**Computed values of bulk modulus, lattice parameter a and Debye temperature for crystals with the rock-salt structure**

Using SCAN in VASP, the bulk modulus, lattice parameter a and Debye temperature were calculated for 10 crystals with the rock-salt structure, and these values make up the table below.

\begin{tabular}{lrrr}
\hline
crystal & bulk modulus (GPa) & a (Å) & elastic Debye temperature (K) \\
\hline
HfN & 292 & 4.4974 & 509.02 \\
SnTe & 44 & 6.3400 & 223.29 \\
ZrC & 232 & 4.7062 & 713.82 \\
SnSe & 54 & 6.0014 & 253.36 \\
PbTe & 44 & 6.4996 & 185.00 \\
LiF & 86 & 3.9733 & 781.99 \\
TaN & 362 & 4.3830 & 409.55 \\
PbSe & 54 & 6.1490 & 206.24 \\
VC & 337 & 4.1440 & 1033.38 \\
InN & 197 & 4.6509 & 517.71 \\
\hline
\end{tabular}

At 6.4996 Å, the lattice parameter a of PbTe is the largest in the table, whereas LiF has the smallest lattice parameter a, with 3.9733 Å. In most cases, the crystals with a higher Debye temperature are the ones whose lattice parameter a is smaller, so the two properties tend to change in opposite directions. ZrC does not follow this trend, however: its Debye temperature is higher than that of TaN (713.82 K against 409.55 K), yet its lattice parameter a, 4.7062 Å, is larger than the 4.3830 Å of TaN. If the table is split into the 3 crystals that contain nitrogen and the others, the mean lattice parameter a is 4.5104 Å for the first group and 5.4019 Å for the second.